**Distance to the site's neighbours and change in volume per atom of silicon-doped crystals**

For 11 silicon-doped crystals, the distance to the site's neighbours and change in volume per atom below were calculated with PBEsol in GPAW.

```
crystal      crystal structure                                                                defect  mean distance to neighbours (Å)  change in volume (%)
RuGe                     P2_13                                            Si-doped, cell of 32 atoms                            2.759                 −0.48
Ga2InSb3                  P3m1                                            Si-doped, cell of 24 atoms                            2.618                 −1.15
V3Ge                     Pm-3n                                            Si-doped, cell of 32 atoms                            2.601                 −0.42
In2CuTe4                   I-4                                            Si-doped, cell of 35 atoms                            2.561                 −0.76
GaIr                 CsCl type                                            Si-doped, cell of 32 atoms                            2.560                 −0.29
Ga2Pt             antifluorite                                            Si-doped, cell of 24 atoms                            2.473                 −0.54
Ga2In2SbAs3                R3m                                            Si-doped, cell of 32 atoms                            2.472                  0.23
Ge                    P6_3/mmc                                            Si-doped, cell of 36 atoms                            2.420                 −0.39
Ga2InAs3                    R3                                            Si-doped, cell of 24 atoms                            2.393                 −1.79
Al4C3                     R-3m  Si-doped, −1.5% biaxial strain in the (0001) plane, cell of 28 atoms                            2.210                  3.54
TiO2                  P4_2/mnm                                            Si-doped, cell of 24 atoms                            1.828                 −2.95
```

No clear trend links change in volume per atom and distance to the site's neighbours across these crystals. The change in volume per atom ranges from −2.95 % for Si-doped TiO2 to 3.54 % for Si-doped Al4C3.